Using SIESTA with PBE+D3, I obtained the band gap and ionisation energy of 14 films with (010) faces, listed in the table below. Before these calculations, I relaxed all structures with PBEsol.

| crystal | crystal structure | film | band gap (eV) | ionisation energy (eV) |
|---|---|---|---|---|
| Rb2S(010) | Pnma | 7.6 Å | 1.6 | 2.175 |
| AlIn2SbAs2(010) | Imm2 | 4.3 Å | 1.1 | 4.604 |
| Mg4CdO5(010) | Immm | 8.7 Å | 2.3 | 4.772 |
| Al2GaInSb4(010) | Cm | 4.4 Å | 1.3 | 4.789 |
| GaIn2As2P(010) | Imm2 | 4.2 Å | 1.1 | 4.847 |
| Al2Ga3As5(010) | Cm | 8.1 Å | 1.1 | 5.021 |
| MgZn2Cd2Te5(010) | Imm2 | 8.9 Å | 2.0 | 5.240 |
| MgGeN2(010) | Pna2_1 | 13.3 Å | 2.3 | 5.298 |
| Na2Ag3Cl5(010) | C2/m | 3.9 Å | 3.0 | 5.469 |
| LaBO3(010) | Pnma | 7.6 Å | 3.7 | 6.136 |
| MgZn3SeS3(010) | Cm | 5.8 Å | 3.1 | 6.136 |
| Li2ZnGeO4(010) | C2/m | 5.8 Å | 2.8 | 6.240 |
| SbPO4(010) | P2_1/m | 14.6 Å | 3.6 | 6.784 |
| SiO2(010) | Cc | 4.4 Å | 5.6 | 8.320 |

Looking at the ionisation energies and band gaps together, a higher ionisation energy is mostly accompanied by a larger band gap. The tendency does not hold for GaIn2As2P(010) and Rb2S(010). The ionisation energy of GaIn2As2P(010) is higher (4.847 eV, against 2.175 eV for Rb2S(010)). Its band gap is smaller (1.1 eV, against 1.6 eV).

A similar departure occurs for Al2Ga3As5(010) relative to Mg4CdO5(010): the ionisation energy is higher for Al2Ga3As5(010) (5.021 eV versus 4.772 eV), but the band gap is smaller for Al2Ga3As5(010) (1.1 eV versus 2.3 eV). The mean band gap is 3.6 eV among the 5 crystals that contain oxygen and 1.8 eV among the others.